## Results for point defects in crystals that contain tin: distance to the site's neighbours and maximum gap near the Fermi level

Each of the 9 point defects in crystals that contain tin in the table was calculated with r2SCAN in the unnamed plane-wave code, and the columns give the resulting distance to the site's neighbours and maximum gap near the Fermi level.

| crystal | crystal structure | defect | mean distance to neighbours (Å) | max. gap near the Fermi level (eV) |
|---|---|---|---|---|
| Cd2Sn2AsP3 | C2 | 8.33% Se | 2.7264 | 0.429 |
| ZnSnP2 | I-42d | 25% In | 2.5534 | 0.881 |
| CdAg2SnSeS3 | Cm | Zn-doped, cell of 32 atoms | 2.3935 | 0.468 |
| CdSnP2 | I-42d | Ge-doped, cell of 40 atoms | 2.3551 | 0.818 |
| Cu2ZnSnS4 | I-4 | Ga-doped, cell of 40 atoms | 2.3115 | 0.451 |
| Sn3N4 | P6_3/m | C-doped, cell of 28 atoms | 2.1097 | 0.648 |
| SnSiO4 | Cmmm | 25% Ga | 1.9918 | 2.891 |
| Si3SnO8 | Immm | Ga-doped, cell of 48 atoms | 1.9509 | 4.408 |
| Ge2SnO6 | C2 | Ta-doped, cell of 36 atoms | 1.8479 | 3.364 |

The largest maximum gap near the Fermi level in the table belongs to Ga-doped Si3SnO8 (4.408 eV), the smallest to Cd2Sn2AsP3 with 8.33% Se (0.429 eV). In this table, the maximum gap near the Fermi level tends to fall as the distance to the site's neighbours rises. Against this tendency, ZnSnP2 with 25% In combines a larger distance to the site's neighbours than Ga-doped Cu2ZnSnS4 (2.5534 Å against 2.3115 Å) with a maximum gap near the Fermi level that is larger (0.881 eV against 0.451 eV). For the 3 crystals that contain oxygen, the mean maximum gap near the Fermi level comes to 3.554 eV. The remaining crystals average 0.616 eV.